Listed are 16 crystals that contain zirconium with their minimum direct gaps, as calculated with r2SCAN+rVV10 in VASP. The underlying structures come from a prior relaxation with PBEsol. The mean atomic mass is derived from the formula rather than computed.

| crystal | mean atomic mass (u) | minimum direct gap (eV) |
|---|---|---|
| Ba2ZrTiO6 (P4mm) | 50.97 | 2.912 |
| BaCaZr2O6 (Amm2) | 45.59 | 4.265 |
| Ba3ZrTi2O9 (P4mm) | 49.53 | 2.447 |
| ZrHfO4 (P2_1/c) | 55.62 | 4.263 |
| Sc2ZrPbO6 (P4/mmm) | 48.43 | 1.423 |
| ZrTiO4 (Cmmm) | 33.85 | 2.632 |
| ZrHfSnPb3O9 (P3m1) | 76.93 | 3.478 |
| SrZrO3 (Pnma) | 45.37 | 4.337 |
| Zr2SiGeO8 (Pmmm) | 34.26 | 1.970 |
| ZrHfO4 (P2_1) | 55.62 | 4.298 |
| ZrNF (half-Heusler) | 41.41 | 4.302 |
| BaZr2O5 (C2/m) | 49.97 | 3.871 |
| ZrGeC2 (P3m1) | 46.97 | 1.528 |
| ZrHf2GeO8 (C2/m) | 54.07 | 2.449 |
| ZrTiS4 (P-4m2) | 44.56 | 0.583 |
| BaSc2ZrO6 (P4/mmm) | 41.45 | 1.681 |

Of the crystals listed, SrZrO3 has the largest minimum direct gap (4.337 eV) and ZrTiS4 the smallest minimum direct gap (0.583 eV). Across these crystals, the minimum direct gap gives no clear indication of the mean atomic mass. Averaged over the 3 crystals that contain germanium, the minimum direct gap is 1.982 eV. For the rest it is 3.115 eV.